Below are the substitution energy, density of states near the Fermi level and change in volume per atom of 12 point defects in crystals that contain aluminium. All values were calculated with PBE in VASP 6.6.1.

| crystal | crystal structure | defect | substitution energy (eV) | DOS within 0.4 eV of the Fermi level (states/eV per atom) | change in volume (%) |
|---|---|---|---|---|---|
| Mn2AlB2 | Cmmm | Br-doped, cell of 25 atoms | 8.2 | 0.7 | 13.415 |
| AlNi | R-3m | Cd-doped, cell of 32 atoms | 1.6 | 0.5 | 1.764 |
| NbAl6Mo | P4/mmm | Sn-doped, cell of 32 atoms | 1.5 | 0.4 | 1.709 |
| NbAl3Pt2 | Pmc2_1 | Ga-doped, cell of 24 atoms | 0.8 | 0.5 | 0.280 |
| Al6Co5Ru | P4/mmm | Fe-doped, cell of 24 atoms | 0.5 | 0.4 | 0.086 |
| BaCaAl8 | Cmmm | Rb-doped, cell of 40 atoms | 1.6 | 0.3 | -0.020 |
| Ti3Al2MoN2 | P3m1 | O-doped, cell of 32 atoms | -1.2 | 0.5 | -0.135 |
| LaAl3Au | I4mm | Pt-doped, cell of 25 atoms | -1.0 | 0.3 | -0.422 |
| AlCo2Si2 | P-3m1 | Ni-doped, cell of 30 atoms | 1.2 | 0.4 | -0.481 |
| Al6CoRh | P-6m2 | Si-doped, cell of 32 atoms | 0.7 | 0.3 | -0.510 |
| Al2Cu | CdI2 type | Si-doped, cell of 27 atoms | 0.5 | 0.3 | -0.813 |
| TaAl3 | Cu3Au type | Fe-doped, cell of 32 atoms | -0.8 | 0.6 | -1.286 |

- Br-doped Mn2AlB2 has the largest change in volume per atom in the table, 13.415 %, and Fe-doped TaAl3 has the smallest, -1.286 %.
- As a tendency, the change in volume per atom increases with the substitution energy, so crystals with a higher substitution energy mostly show a larger change in volume per atom.
- Compared with Fe-doped Al6Co5Ru, Ni-doped AlCo2Si2 has a higher substitution energy (1.2 eV against 0.5 eV) but a smaller change in volume per atom (-0.481 % against 0.086 %), which runs against the trend.

Each defect is neutral, and its energy is calculated for atoms exchanged with the pure elements.